The table below lists the mean nearest-neighbour distance and formation energy of 11 crystals of space group P4/nmm that contain selenium, all calculated with PET-MAD-S 1.6 in UPET.

```
crystal  mean nearest-neighbour distance (Å)  formation energy (eV/atom)
CsNaSe                                 3.003                      -0.979
InAgSe2                                2.696                      -0.404
SrAgSeF                                2.643                      -2.284
Zn2SeS                                 2.507                      -0.618
Pb2SeS                                 2.987                      -0.690
NaAgSe                                 2.857                      -0.750
NaAuSe                                 2.912                      -0.551
BaAgSeF                                2.719                      -2.306
Cd2TeSe                                2.826                      -0.519
NaCuSe                                 2.677                      -0.726
RbLiSe                                 2.925                      -1.394
```

The mean nearest-neighbour distance ranges from 2.507 Å for Zn2SeS to 3.003 Å for CsNaSe. For these crystals, the formation energy and the mean nearest-neighbour distance appear to vary independently of one another. The series NaCuSe 2.677 Å, NaAgSe 2.857 Å, NaAuSe 2.912 Å shows the mean nearest-neighbour distance rising at every step as one element descends its group.